## Crystals that contain iodine and their calculated minimum optical phonon frequency, formation energy and mean nearest-neighbour distance

The following table summarises the minimum optical phonon frequency, formation energy and mean nearest-neighbour distance obtained so far for 8 crystals that contain iodine. Every value comes from a calculation with PBEsol, run in SIESTA.

```
crystal     structure  min. optical phonon at Γ (cm⁻¹)  formation energy (eV/atom)  mean nearest-neighbour distance (Å)
NaAsPI           P4mm                               55                       -0.26                                2.606
CsRbInAgI6      F-43m                              -33                       -1.26                                3.147
RbICl2           R-3m                               30                       -1.38                                2.799
Ag2I3            R-3c                               32                       -0.38                                2.936
RbKPtI6         F-43m                              -27                       -1.23                                2.948
Ba2PI            R-3m                               59                       -1.68                                3.285
Sc3C2I          P-3m1                               73                       -0.86                                2.415
TiHI         P6_3/mmc                             -284                       -0.17                                2.119
```

As the mean nearest-neighbour distance becomes larger, the formation energy generally becomes lower, though a few crystals may depart from this pattern. This tendency does not hold everywhere. RbKPtI6 has a larger mean nearest-neighbour distance than RbICl2 (2.948 Å against 2.799 Å), yet its formation energy of -1.23 eV/atom is higher than the -1.38 eV/atom of RbICl2. Ag2I3 and RbKPtI6 have almost the same mean nearest-neighbour distance (2.936 Å and 2.948 Å), yet their formation energy differs clearly, at -0.38 eV/atom and -1.23 eV/atom.

For the phonon frequencies collected here, a negative number marks an imaginary frequency. When one appears, the structure in this form is not a stable one.